**Transverse speed of sound and minimum direct gap of crystals of two elements**

The following table gives the transverse speed of sound and minimum direct gap for 9 crystals of two elements. Every entry is the result of a GFN1-xTB calculation performed with tblite 0.8.0.

| crystal | transverse speed of sound (km/s) | minimum direct gap (eV) |
|---|---|---|
| AgCl (rock salt) | 1.28 | 3.1 |
| GeC (P6_3mc) | 4.39 | 3.0 |
| SiGe (P-6m2) | 3.22 | 1.2 |
| SiC (Imm2) | 6.10 | 1.1 |
| SiGe2 (P3m1) | 3.00 | 0.7 |
| ZrSe2 (I4_1/amd) | 2.21 | 0.5 |
| ZrSe2 (Pca2_1) | 2.24 | 0.4 |
| SiGe (Pmma) | 3.26 | 0.3 |
| ZrSe2 (Pa-3) | 2.49 | 0.2 |

The transverse speed of sound ranges from 1.28 km/s for AgCl to 6.10 km/s for SiC. I have looked for a pattern linking transverse speed of sound and minimum direct gap in these data and found none that is clear. Among the crystals that contain silicon, of which there are 4, the transverse speed of sound averages 3.90 km/s, while among the rest it averages 2.52 km/s.